Crystals of space group Cm that contain carbon: density and mean nearest-neighbour distance

What follows is a table of 13 crystals of space group Cm that contain carbon. The density and mean nearest-neighbour distance in it were calculated at the LDA level with CP2K. The mean atomic mass column needs no calculation at all, since the formula fixes it.

| crystal | density (g/cm³) | mean atomic mass (u) | mean nearest-neighbour distance (Å) |
|---|---|---|---|
| Si3C | 2.7 | 24 | 1.939 |
| Si2C | 2.9 | 23 | 1.846 |
| SiC | 3.3 | 20 | 1.730 |
| Al8SiGe2C3 | 3.3 | 30 | 2.126 |
| Si7Ge3C2 | 3.6 | 37 | 2.107 |
| Si7SnC8 | 4.0 | 26 | 1.877 |
| Si5GeSnC5 | 4.4 | 33 | 1.936 |
| Si3Sn2C3 | 5.1 | 45 | 1.885 |
| Si5PbC6 | 5.3 | 35 | 1.887 |
| SiGeSnC3 | 5.8 | 43 | 1.925 |
| Ge5C7 | 5.8 | 37 | 1.752 |
| Ti5GeSnC5 | 6.0 | 41 | 2.072 |
| Ge7SnC4 | 6.1 | 56 | 1.930 |

Of all the entries, Si3C has the lowest density (2.7 g/cm³), while Ge7SnC4 has the highest (6.1 g/cm³). As a rough rule, crystals with a higher density here also tend to have a higher mean atomic mass, though not in every case. Ge5C7 and Si3Sn2C3 go against the trend. The density is higher for Ge5C7 (5.8 g/cm³ versus 5.1 g/cm³), but the mean atomic mass of Ge5C7 (37 u) is lower than that of Si3Sn2C3 (45 u). Although Si3Sn2C3 has the heavier atoms, it is less dense than Ge5C7, because its volume per atom is 14.7 Å³ compared with 10.6 Å³. Density is mass over volume, and here the volume wins. Another exception: SiC has a higher density than Si3C (3.3 g/cm³ against 2.7 g/cm³), but its mean atomic mass is lower, 20 u compared with 24 u. Why is Si3C less dense than SiC when its atoms are heavier? Each atom takes up more space, 14.6 Å³ against 10.2 Å³, and that more than makes up for the extra mass.